None of the values in this table are measured. The bulk modulus and minimum optical phonon frequency of these 8 crystals that contain zinc come from SevenNet-0 calculations carried out in SevenNet. The mean atomic mass in the table is not a calculated result. It follows directly from the chemical formula.

```
crystal,structure,bulk modulus (GPa),min. optical phonon at Γ (cm⁻¹),mean atomic mass (u)
Sc3Zn2AlO8,R-3m,151,128,30
ScZnGaO4,Imma,150,106,35
NbVZn6,P4/mmm,117,93,67
Li2ZnGe,Cmcm,34,60,38
Zn2Al3,C2/m,60,56,42
Mg4Zn4Se3S5,R3m,57,28,47
ZnCd2HgTe4,P3m1,35,21,125
Mg2ZnCd3Se6,P2/m,31,-74,77
```

A higher minimum optical phonon frequency usually goes with a higher bulk modulus in this table. This is a tendency, and it has exceptions. The tendency does not hold everywhere. Take Li2ZnGe and Mg4Zn4Se3S5: Li2ZnGe has the higher minimum optical phonon frequency, 60 cm⁻¹ against 28 cm⁻¹, but its bulk modulus of 34 GPa is lower than the 57 GPa of Mg4Zn4Se3S5.

The frequencies in the phonon table are real except for the negative ones, which mark imaginary frequencies. A single imaginary frequency is enough to show that the structure is not stable in this form.